### Table of minimum direct gaps for crystals that contain silicon

This table covers 12 crystals that contain silicon. Their minimum direct gaps were obtained from calculations with r2SCANh in VASP. The crystal structures were relaxed beforehand with PBEsol. The mean atomic mass is given by the composition alone and requires no calculation of the crystal.

| crystal | structure | mean atomic mass (u) | minimum direct gap (eV) |
|---|---|---|---|
| TiSiO4 | Cmcm | 23 | 3.04 |
| SiC | zinc blende | 20 | 5.75 |
| SiO2 | Fd-3m | 20 | 6.85 |
| Si2Ge | P3m1 | 43 | 2.02 |
| Si5Ge3 | P-43m | 45 | 1.14 |
| Si3N4 | I-43d | 20 | 5.70 |
| HfSiC2 | R3m | 58 | 2.11 |
| HfSiO4 | P-42_1m | 45 | 4.64 |
| TiSi3O8 | Cmmm | 22 | 3.20 |
| Si2GeO6 | C2 | 25 | 6.60 |
| Si3N4 | Fd-3m | 20 | 4.78 |
| Si2CO6 | C222 | 18 | 7.68 |

Where the minimum direct gap is larger, the mean atomic mass is usually lower. Si2GeO6 has a larger minimum direct gap than Si3N4 (Fd-3m) (6.60 eV against 4.78 eV), yet its mean atomic mass is higher, at 25 u against 20 u. The minimum direct gap ranges from 1.14 eV for Si5Ge3 to 7.68 eV for Si2CO6.